Table of volume per atom, formation energy and density for crystals that contain gallium

This table holds calculated values for 9 crystals that contain gallium. It gives their volume per atom, formation energy and density. rev-vdW-DF2 in Quantum ESPRESSO was used.

| crystal | volume per atom (Å³) | formation energy (eV/atom) | density (g/cm³) |
|---|---|---|---|
| Ga2GeTe4 (R-3m) | 27.038 | -0.15 | 6.339 |
| GaGe2BiSe5 (P3m1) | 24.036 | -0.30 | 6.285 |
| Ga2PN (P-3m1) | 13.354 | 0.26 | 5.733 |
| GaInTeSe (P3m1) | 30.415 | -0.37 | 5.338 |
| Ga2TeSe (P-3m1) | 27.965 | -0.44 | 5.137 |
| GaSe (R-3m) | 25.005 | -0.56 | 4.937 |
| Ga3AsSeS2 (Cm) | 23.286 | -0.22 | 4.352 |
| Ga4PN3 (P-6m2) | 17.800 | 0.31 | 4.103 |
| Ga2PCl (P-6m2) | 28.820 | -0.32 | 2.966 |

The formation energy ranges from -0.56 eV/atom for GaSe to 0.31 eV/atom for Ga4PN3. The formation energy and the volume per atom tend to move in opposite directions. A higher formation energy mostly goes with a smaller volume per atom.

One exception is Ga2PCl. It has a higher formation energy than GaSe (-0.32 eV/atom against -0.56 eV/atom), but a larger volume per atom (28.820 Å³ against 25.005 Å³). The mean formation energy is 0.08 eV/atom for the crystals that contain phosphorus. There are 3 of them. The mean for all other crystals is -0.34 eV/atom.